### Calculated minimum direct gaps for crystals of space group P3m1

We ran PBE calculations in PySCF 2.15.1 on 12 crystals of space group P3m1, and the table shows the resulting minimum direct gaps. The geometries were taken from an earlier relaxation with LDA. The mean atomic mass in the table was not calculated but simply worked out from each formula.

| crystal | minimum direct gap (eV) | mean atomic mass (u) |
|---|---|---|
| GaInN2 | 0.38 | 53.1 |
| CdPbTe2 | 1.42 | 143.7 |
| AlGaIn6N8 | 0.48 | 56.1 |
| Al3AsP2 | 2.54 | 36.3 |
| AlIn2Sb3 | 0.46 | 103.7 |
| Zn4SeS3 | 1.83 | 54.6 |
| Sc2InN3 | 1.90 | 41.1 |
| Al3SbP2 | 0.78 | 44.1 |
| AlGa2P3 | 2.06 | 43.2 |
| GaAlSb2 | 0.29 | 85.1 |
| GaInP2 | 0.78 | 61.6 |
| Al2AsP | 2.19 | 40.0 |

Looking at the minimum direct gap, the values span from 0.29 eV for GaAlSb2 to 2.54 eV for Al3AsP2. Sorting the table by minimum direct gap shows the mean atomic mass mostly falling, so crystals with a larger minimum direct gap usually have a lower mean atomic mass.

One exception to this is CdPbTe2, which has a larger minimum direct gap than GaInN2 (1.42 eV against 0.38 eV), yet its mean atomic mass of 143.7 u is higher than the 53.1 u of GaInN2. The 3 crystals that contain antimony have a mean minimum direct gap of 0.51 eV, while the others average 1.51 eV.